# The minimum optical phonon frequency, formation energy and band gap of crystals of space group Fm-3m

This table covers 10 crystals of space group Fm-3m. Its columns show the minimum optical phonon frequency, formation energy and band gap. Each value is the result of a calculation with LDA, done in VASP 6.6.1.

| crystal | min. optical phonon at Γ (cm⁻¹) | formation energy (eV/atom) | band gap (eV) |
|---|---|---|---|
| NiW3 | 104 | 0.2563 | 0.000 |
| Cs2TlNiF6 | 75 | -2.3904 | 0.000 |
| Nb3Mo | 195 | -0.0674 | 0.000 |
| BaCaTi2O6 | -145 | -3.5045 | 1.756 |
| BaSrTi2O6 | -73 | -3.5556 | 1.760 |
| SrTi2PbO6 | -90 | -3.1382 | 1.862 |
| SrHf2PbO6 | -182 | -3.3350 | 3.123 |
| BaSrZr2O6 | -158 | -3.6729 | 3.198 |
| BaSrHf2O6 | -140 | -3.7815 | 3.591 |
| Li6ZnCl8 | 102 | -1.8807 | 4.289 |

At the top for minimum optical phonon frequency stands Nb3Mo, with 195 cm⁻¹. At the bottom stands SrHf2PbO6, with -182 cm⁻¹. Sort the crystals by formation energy, and the minimum optical phonon frequency mostly climbs along with it. Not every crystal fits. SrHf2PbO6 has a higher formation energy than BaSrHf2O6, -3.3350 eV/atom against -3.7815 eV/atom. Yet its minimum optical phonon frequency is lower, -182 cm⁻¹ against -140 cm⁻¹. 6 crystals in the table contain oxygen. Their mean minimum optical phonon frequency is -131 cm⁻¹. For the rest, it is 119 cm⁻¹. A minus sign in this table has a special meaning. It marks an imaginary phonon frequency. Such a frequency tells us the structure cannot stay stable as it is.